# Calculated band gap, maximum zone-centre phonon frequency without LO shift and formation energy for crystals of two elements

Table of band gap, maximum zone-centre phonon frequency without LO shift and formation energy, calculated with PBE+D3 in VASP 6.6.1, covering 6 crystals of two elements.

| crystal | structure | band gap (eV) | max. phonon at Γ, no LO shift (cm⁻¹) | formation energy (eV/atom) |
|---|---|---|---|---|
| Mg3P2 | P-3m1 | 1.20 | 345.87 | -0.71 |
| Mg3As2 | P-3m1 | 0.95 | 288.71 | -0.65 |
| AlP | zinc blende | 1.60 | 433.95 | -0.64 |
| BP | zinc blende | 1.22 | 812.44 | -0.46 |
| GaP | zinc blende | 1.62 | 350.54 | -0.45 |
| NaBi | P4/mmm | 0.00 | 161.97 | -0.30 |

GaP has the largest band gap, at 1.62 eV. NaBi has the smallest, at 0.00 eV. In crystals whose band gap is larger, the maximum zone-centre phonon frequency without LO shift is mostly higher. Against the trend, GaP has a maximum zone-centre phonon frequency without LO shift of 350.54 cm⁻¹, lower than the 812.44 cm⁻¹ of BP, even though its band gap of 1.62 eV is larger than the 1.22 eV of BP.